### Computed maximum atomic spin moment, distance to the site's neighbours and change in volume per atom across point defects in crystals that contain iron

For 10 point defects in crystals that contain iron we calculated the maximum atomic spin moment, distance to the site's neighbours and change in volume per atom with PBEsol in VASP, and the results are in the table below.

```
crystal,crystal structure,defect,max. spin moment of an atom (μB),mean distance to neighbours (Å),change in volume (%)
InFe2Sb,P-6m2,11.1% P,2.081,2.446,-1.60
FeCo4Ni3,P3m1,6.25% Ga,1.758,2.468,-0.83
Fe3NiB4,Pm,6.25% C,0.909,1.724,-0.38
LaFeNi4,P-6m2,12.5% Co,2.539,2.424,-0.07
MnFeNi6,P4/mmm,"4.17% Li, −2% biaxial strain in the (001) plane",3.237,2.482,0.05
KFe2As2,I4/mmm,"Co-doped, cell of 25 atoms",1.243,2.290,0.10
Fe5Co4Pt,P4/mmm,12.5% Ni,2.815,2.570,0.14
Fe3Sn,Fm-3m,"In-doped, cell of 32 atoms",2.545,2.574,0.21
Al2Fe,I4/mmm,11.1% Ag,0.284,2.573,3.13
FeNi6Pt,P4/mmm,16.7% Au,2.833,2.649,7.78
```

The largest distance to the site's neighbours in the table belongs to FeNi6Pt with 16.7% Au (2.649 Å), the smallest distance to the site's neighbours to Fe3NiB4 with 6.25% C (1.724 Å). There is a rough trend that the distance to the site's neighbours is larger where the change in volume per atom is larger. The trend breaks for Co-doped KFe2As2 and FeCo4Ni3 with 6.25% Ga. Co-doped KFe2As2 has a change in volume per atom of 0.10 % and FeCo4Ni3 with 6.25% Ga one of -0.83 %, yet the distance to the site's neighbours is 2.290 Å for Co-doped KFe2As2 and 2.468 Å for FeCo4Ni3 with 6.25% Ga, so smaller for Co-doped KFe2As2. Fe3NiB4 with 6.25% C and InFe2Sb with 11.1% P also go against the trend: the change in volume per atom of Fe3NiB4 with 6.25% C is larger (-0.38 % against -1.60 %), yet its distance to the site's neighbours is smaller (1.724 Å against 2.446 Å).